## Crystals that contain oxygen: elastic constant C44 and bulk modulus

For 17 crystals that contain oxygen, the table gives the elastic constant C44 and bulk modulus as obtained from PBEsol calculations carried out with SIESTA 5.4.2.

```
crystal                    C44 (GPa)  bulk modulus (GPa)
BaFeO3 (cubic perovskite)      123.7                 160
MgZn2CdO4 (P3m1)                25.1                 134
SiO2 (rutile)                  244.0                 287
Na6Se2ClO8F (Fm-3m)             25.7                  40
PbAs2O6 (P-31m)                 49.3                 121
HfO2 (P4_2/mnm)                105.4                 231
BaO (rock salt)                 36.8                  77
La3SnO (Pm-3m)                  36.9                  80
BaWO3 (cubic perovskite)        83.7                 208
Sc2CdO4 (spinel)                76.2                 151
WO2 (rutile)                   154.1                 320
Li6BrClO2 (P4/mmm)              47.1                  55
Zn4TeO7 (F-43m)                 50.7                 135
SrWO3 (cubic perovskite)        52.5                 210
ScInO3 (P6_3/mmc)               61.9                 163
ScGaCu2O4 (P-3m1)               21.3                 156
SrTiO3 (P4/mbm)                119.1                 187
```

- Crystals with a higher elastic constant C44 tend to have a higher bulk modulus as well, although the trend is not without exceptions.
- An exception is found in Li6BrClO2 and ScGaCu2O4, where the crystal with the higher elastic constant C44, Li6BrClO2 (47.1 GPa against 21.3 GPa), has the lower bulk modulus, 55 GPa against 156 GPa.
- The elastic constant C44 ranges from 21.3 GPa for ScGaCu2O4 to 244.0 GPa for SiO2.